## Table of band gap, Young's modulus, elastic constant C11 and Fermi velocity for crystals that contain zinc

Each row holds one of 14 crystals that contain zinc. The columns give the band gap, Young's modulus, elastic constant C11 and Fermi velocity, calculated with PBEsol in the unnamed code.

```
crystal,band gap (eV),Young's modulus (GPa),C11 (GPa),mean Fermi velocity (×10⁵ m/s)
ZnGaAu (half-Heusler),0.0,30.4,104.45,12.11
Zn2Ge (antifluorite),0.0,42.2,85.08,10.32
Ac2ZnGe (Heusler),0.0,57.9,73.95,3.75
ZnSnSe2 (R-3m),0.0,61.6,92.44,6.18
MgZnSn (half-Heusler),0.0,65.4,83.81,9.04
Zn2AsH (P4/mmm),0.0,73.0,112.66,8.93
SrZnGaPt (R3m),0.0,73.8,153.97,6.13
ZnPbSeS (P4/mmm),0.0,76.3,91.62,7.74
ZnNi2Ge (Heusler),0.0,111.8,192.43,6.41
ZnPdRuPb (P4mm),0.0,116.7,199.35,4.79
Ti3Zn (Cu3Au type),0.0,150.9,181.76,1.99
HfZn2Ge (P4/mmm),0.0,153.3,202.72,7.27
ZnPt3 (Cu3Au type),0.0,221.9,315.34,4.49
ZnFeCo2 (Heusler),0.0,222.2,249.02,2.54
```

The elastic constant C11 and the Young's modulus tend to rise together. Where the elastic constant C11 is higher, the Young's modulus is mostly higher too. Against the trend, the Young's modulus of ZnGaAu is lower than that of MgZnSn, at 30.4 GPa against 65.4 GPa. This holds although the elastic constant C11 of ZnGaAu is higher, at 104.45 GPa against 83.81 GPa. The largest value of the elastic constant C11 is 315.34 GPa, for ZnPt3. The smallest is 73.95 GPa, for Ac2ZnGe. Band gaps from PBEsol are usually too small compared with measurement.